Computed electron affinity and band gap across films that contain silicon

We report here the electron affinity and band gap of 6 films that contain silicon. Each value comes from an r2SCAN calculation run in VASP. Structural relaxation had been done separately, with PBE, prior to the calculations reported here.

| crystal | crystal structure | film | electron affinity (eV) | band gap (eV) |
|---|---|---|---|---|
| Si3GeC2(100) | Imm2 | 6.5 Å | 4.78 | 0.5 |
| Si5SnC2(010) | Cm | 3.6 Å | 4.16 | 1.0 |
| TiNiSi(110) | half-Heusler | 7.9 Å | 3.98 | 0.2 |
| Si3Sn(11-20) | P3m1 | 10.1 Å, H-capped | 3.36 | 1.3 |
| Si2Ge(11-20) | P3m1 | 7.9 Å, H-capped | 3.34 | 1.5 |
| SiGe5(100) | Imm2 | 4.0 Å, H-capped | 2.97 | 2.2 |

The largest electron affinity in the table belongs to Si3GeC2(100), at 4.78 eV, and the smallest to SiGe5(100), at 2.97 eV. When the crystals are compared pairwise, the one with the larger band gap mostly has the smaller electron affinity. Against this trend, Si3GeC2(100) has a larger band gap than TiNiSi(110) (0.5 eV versus 0.2 eV), and still the electron affinity of Si3GeC2(100) is larger: 4.78 eV against 3.98 eV.